A table of longitudinal speed of sound and lattice parameter c for crystals of space group Imma that contain sulfur

Here we look at 10 crystals of space group Imma that contain sulfur. Their longitudinal speed of sound and lattice parameter c, as listed below, are results of calculations with PET-MAD-S 1.6, performed in UPET. We should point out that the mean atomic mass is simply obtained from the formula and was not calculated.

| crystal | longitudinal speed of sound (km/s) | c (Å) | mean atomic mass (u) |
|---|---|---|---|
| CaMgS2 | 7.03 | 7.7279 | 32.1 |
| TiSnS4 | 4.79 | 10.1832 | 49.1 |
| MoGeS4 | 4.93 | 10.2111 | 49.5 |
| PdMoS4 | 3.93 | 9.8001 | 55.1 |
| PtMoS4 | 3.92 | 9.9792 | 69.9 |
| HfSnS4 | 4.02 | 10.4300 | 70.9 |
| PtSnS4 | 3.98 | 10.1764 | 73.7 |
| SnSeS | 3.89 | 10.6128 | 76.6 |
| HfSnTe2S2 | 3.16 | 10.3891 | 102.8 |
| Pb2SeS | 3.31 | 8.6073 | 131.4 |

There is a general tendency for the mean atomic mass to be lower where the longitudinal speed of sound is higher. Not every crystal fits this picture. For HfSnS4 the longitudinal speed of sound is 4.02 km/s, which is higher than the 3.93 km/s of PdMoS4, but for PdMoS4 the mean atomic mass is 55.1 u, and that of HfSnS4, 70.9 u, is higher. The same kind of deviation appears for PtSnS4 and PtMoS4. The longitudinal speed of sound is higher for PtSnS4 (3.98 km/s) than for PtMoS4 (3.92 km/s), and yet PtSnS4 has the higher mean atomic mass, 73.7 u compared with 69.9 u. Of the crystals in the table, CaMgS2 has the highest longitudinal speed of sound, 7.03 km/s, and HfSnTe2S2 has the lowest, 3.16 km/s.